### Maximum gap near the Fermi level and defect formation energy in a set of point defects in crystals that contain magnesium

For 6 point defects in crystals that contain magnesium, the table lists the maximum gap near the Fermi level and defect formation energy as computed with PBEsol. I ran all calculations in GPAW.

```
crystal,crystal structure,defect,max. gap near the Fermi level (eV),defect formation energy (eV)
MgZn6Te7,R3m,"Te-on-Zn antisite (site 6 of 6), cell of 42 atoms",0.67,2.511
MgGeN2,R3m,"N vacancy (next to 3 Ge and 1 Mg), cell of 27 atoms",0.68,2.635
MgTe,wurtzite,"H interstitial, cell of 37 atoms",1.28,1.861
Mg8SeS7,P3m1,"S vacancy (site 1 of 7), cell of 47 atoms",2.00,4.185
MgZnGe2O6,R3,"Zn interstitial, cell of 41 atoms",2.00,4.487
Mg2SiGeO6,R3,"O vacancy (site 1 of 2), cell of 39 atoms",2.91,5.918
```

In terms of maximum gap near the Fermi level, the O vacancy in Mg2SiGeO6 (2.91 eV) and the Te-on-Zn antisite in MgZn6Te7 (0.67 eV) mark the two ends of the set. A higher defect formation energy mostly goes along with a larger maximum gap near the Fermi level in this set. An exception: the Te-on-Zn antisite in MgZn6Te7 has a higher defect formation energy than the H interstitial in MgTe (2.511 eV against 1.861 eV), yet its maximum gap near the Fermi level of 0.67 eV is smaller than the 1.28 eV of the H interstitial in MgTe. All defects are neutral, and their energies refer to atoms exchanged with the pure elements.